### Films that contain lithium: density of states near the Fermi level and work function

Using r2SCAN as implemented in VASP, the density of states near the Fermi level and work function of 17 films that contain lithium were calculated. The results are shown below. Structural relaxation had been done earlier, with PBE.

```
crystal          crystal structure                     film  DOS within 0.2 eV of the Fermi level (states/eV per atom)  work function (eV)
LiYGa4(11-20)                P-6m2                    4.4 Å                                                       0.63               4.133
LiZn3(0001)               P6_3/mmc                    8.7 Å                                                       0.29               4.203
LiZn(111)                        –  14 Å, Li at the surface                                                       0.32               2.945
Li3Hg(110)                   Fm-3m                    4.6 Å                                                       0.52               3.077
Li2F(11-20)              CdI2 type                    7.2 Å                                                       0.19               2.716
LiPd3(111)              Cu3Au type                    6.7 Å                                                       1.07               4.579
LiAg3Pd2H4(010)               Amm2                    4.6 Å                                                       0.11               4.511
LiFeAs(100)                 P4/nmm                    3.8 Å                                                       0.47               4.431
Li2HfAg3(110)                    –  13 Å, Hf at the surface                                                       0.50               3.928
LiPd2Sb(110)               Heusler                    4.5 Å                                                       0.46               3.927
Li3Al2(0001)                  R-3m                   18.8 Å                                                       0.36               4.296
Li2Y3Ga4(11-20)                  –  13 Å, Li at the surface                                                       0.73               3.680
LiNiO2(001)               I4_1/amd                    8.3 Å                                                       0.45               4.944
KLi2Bi(0001)                     –    8 Å, K at the surface                                                       0.20               1.844
Li2NiAuO4(100)               I-4m2                   10.8 Å                                                       0.29               5.086
Li5Al4(11-20)                P-3m1                    6.7 Å                                                       0.40               4.070
Li2GaPTe(110)               P4/mmm                    5.1 Å                                                       0.51               5.172
```

- The work function does not follow the density of states near the Fermi level in any clear way here.
- Although their densities of states near the Fermi level are close (0.52 states/eV per atom for Li3Hg(110), 0.51 states/eV per atom for Li2GaPTe(110)), the work functions of Li3Hg(110) and Li2GaPTe(110) differ clearly: 3.077 eV against 5.172 eV.
- Averaged over the 3 crystals that contain gallium, the density of states near the Fermi level is 0.62 states/eV per atom, compared with 0.40 states/eV per atom for the rest.
- The density of states near the Fermi level ranges from 0.11 states/eV per atom for LiAg3Pd2H4(010) to 1.07 states/eV per atom for LiPd3(111).